Below are formation energy and band gap for 12 crystals that contain selenium. Every value is a calculated result. The calculations used r2SCAN and were run in GPAW.

| crystal | structure | formation energy (eV/atom) | band gap (eV) |
|---|---|---|---|
| CuAgHgSnSe4 | Aem2 | -0.254 | 0.0 |
| Ir3TeSe5 | Cm | -0.399 | 0.0 |
| LiBiSe3 | R-3c | -0.271 | 0.0 |
| HgPbSe2 | I4/mcm | -0.337 | 0.3 |
| CdSe | NiAs type | -0.617 | 0.5 |
| GeSn3Se4 | Imma | -0.326 | 0.6 |
| HfCu2HgSeS3 | Cm | -0.741 | 0.8 |
| Mg2ZnCdSe2S2 | C2/m | -1.087 | 1.1 |
| Zn3CdTe3Se | R3m | -0.608 | 1.4 |
| ZnIn2Se4 | P-42m | -0.756 | 1.4 |
| Cs2Pt3Se4 | Fmmm | -0.846 | 1.5 |
| Mg4TeSe3 | Pm-3m | -1.299 | 1.9 |

- The data show an inverse tendency. A higher formation energy generally comes with a smaller band gap.
- The tendency does not hold for every pair. For GeSn3Se4, the formation energy is higher than for Ir3TeSe5 (-0.326 eV/atom and -0.399 eV/atom), but the band gap is larger (0.6 eV and 0.0 eV).
- Another exception is Zn3CdTe3Se compared with HfCu2HgSeS3. Zn3CdTe3Se has the higher formation energy, at -0.608 eV/atom against -0.741 eV/atom. Its band gap is nonetheless larger, at 1.4 eV against 0.8 eV.

The results say nothing about whether every crystal can be made. Some of these crystals exist only on paper.